Calculated mean nearest-neighbour distance and minimum optical phonon frequency of crystals that contain gallium

Here 11 crystals that contain gallium are set out with their mean nearest-neighbour distance and minimum optical phonon frequency. None of these figures is measured: each was computed with SevenNet-0+D3(BJ) in SevenNet 0.13.0.

| crystal | mean nearest-neighbour distance (Å) | min. optical phonon at Γ (cm⁻¹) |
|---|---|---|
| GdAl2GaO6 (Cm) | 1.861 | 75.02 |
| AlGaO3 (R3c) | 1.890 | 177.51 |
| La2AlGaO6 (R-3) | 2.022 | 27.43 |
| Sc2GaInO6 (P-6m2) | 2.044 | -126.79 |
| Al2GaP3 (P3m1) | 2.357 | 73.18 |
| Ga3InSe2S2 (Pm) | 2.404 | 35.70 |
| GaInS2 (P-6m2) | 2.444 | 25.47 |
| GaInSeS (P-6m2) | 2.516 | 17.95 |
| GaInSe2 (P-6m2) | 2.559 | 18.15 |
| GaIn3TeSe3 (Cm) | 2.612 | 23.41 |
| GaInTe2 (P-6m2) | 2.689 | 12.31 |

The highest minimum optical phonon frequency in the table belongs to AlGaO3, at 177.51 cm⁻¹, and the lowest to Sc2GaInO6, at -126.79 cm⁻¹. Crystals with a higher minimum optical phonon frequency tend, on the whole, to have a smaller mean nearest-neighbour distance. Compare GaIn3TeSe3 with Sc2GaInO6: GaIn3TeSe3 has the higher minimum optical phonon frequency, 23.41 cm⁻¹ as against -126.79 cm⁻¹, and yet its mean nearest-neighbour distance (2.612 Å) is larger than that of Sc2GaInO6 (2.044 Å). A further case runs against the trend. For Al2GaP3 the minimum optical phonon frequency is 73.18 cm⁻¹ and for La2AlGaO6 it is 27.43 cm⁻¹, so Al2GaP3 has the higher minimum optical phonon frequency. Even so, the mean nearest-neighbour distance of Al2GaP3, 2.357 Å, is larger than the 2.022 Å of La2AlGaO6. Consider the crystals that differ only in one element taken from the same group: GaInS2 25.47 cm⁻¹, GaInSe2 18.15 cm⁻¹, GaInTe2 12.31 cm⁻¹. The minimum optical phonon frequency drops at each step down the group.

Negative entries in the table of phonon frequencies are to be read as imaginary frequencies, and their presence shows that the structure, as given, is not stable. Whether all of these crystals can actually be made is not something these calculations reveal, and some have so far existed only on paper.